Crystals that contain zirconium, with calculated density of states at the Fermi level and density of states near the Fermi level

This entry gives density of states at the Fermi level and density of states near the Fermi level for 7 crystals that contain zirconium. The values come from PBE calculations in FLEUR MaX-R8.1. Geometries were not relaxed here. They were taken from a relaxation with PBEsol. Mean atomic mass does not depend on the calculations. The formula fixes it.

```
crystal	structure	DOS at the Fermi level (states/eV per atom)	mean atomic mass (u)	DOS within 0.2 eV of the Fermi level (states/eV per atom)
ZrCo2Si2	I4/mmm	0.47	53	0.496
ZrNbPb2O6	P4/mmm	0.39	69	0.328
ZrCo2	cubic Laves	1.27	70	1.230
Zr2AlN	P6_3/mmc	0.38	56	0.381
ZrHfC2	P4/mmm	0.14	73	0.140
ZrTaC2	P4/mmm	0.28	74	0.282
ZrN	rock salt	0.34	53	0.328
```

There is a tendency here. Crystals with a higher density of states at the Fermi level usually have a higher density of states near the Fermi level. An example that breaks the trend is ZrNbPb2O6, whose density of states at the Fermi level of 0.39 states/eV per atom is higher than the 0.38 states/eV per atom of Zr2AlN, but whose density of states near the Fermi level of 0.328 states/eV per atom is lower than the 0.381 states/eV per atom of Zr2AlN. ZrCo2 has the highest density of states at the Fermi level in the table, 1.27 states/eV per atom. ZrHfC2 has the lowest density of states at the Fermi level, 0.14 states/eV per atom.